## Computed ionisation energy, minimum direct gap and electron affinity for a set of films that contain cadmium

This table contains calculated ionisation energy, minimum direct gap and electron affinity for 11 films that contain cadmium. Method: r2SCAN. Code: VASP 6.6.1. The geometries were taken from a prior relaxation with PBE.

```
crystal               crystal structure                     film  ionisation energy (eV)  minimum direct gap (eV)  electron affinity (eV)
MgCdS2(11-20)                      P3m1                    8.2 Å                    6.63                     2.93                     3.7
ZnCdTe2(11-20)                      R3m                    9.0 Å                    5.57                     1.94                     3.6
Sr3Cd3Ge3Te8Se4(100)                  –  13 Å, Se at the surface                    5.64                     0.97                     4.7
ZnCd2SeS2(11-20)                   P3m1                    8.3 Å                    6.21                     2.10                     4.1
CdSe(10-10)                    wurtzite                    3.8 Å                    5.86                     2.09                     3.8
CdS(10-10)                     wurtzite                   14.6 Å                    6.20                     1.75                     4.4
Cd2TeSe(11-20)                     P3m1                    4.5 Å                    5.98                     2.52                     3.5
Cd2TeS(11-20)                         –   8 Å, Te at the surface                    5.96                     2.24                     3.7
Cd3Se2S(100)                       Imm2                    4.3 Å                    6.11                     2.33                     3.8
Cd3Hg2Te4Se(100)                  I-4m2                    7.0 Å                    5.34                     1.26                     4.1
Cd3SeS2(11-20)                     P3m1                    8.5 Å                    6.18                     1.95                     4.2
```

A larger minimum direct gap mostly goes with a smaller electron affinity in these crystals. A deviation: Cd3Se2S(100) has minimum direct gap 2.33 eV and electron affinity 3.8 eV, while ZnCdTe2(11-20) has minimum direct gap 1.94 eV and electron affinity 3.6 eV. Although the minimum direct gap of Cd3Se2S(100) is larger, its electron affinity is larger. Sr3Cd3Ge3Te8Se4(100) has the largest electron affinity in the table, 4.7 eV. The smallest is that of Cd2TeSe(11-20), 3.5 eV.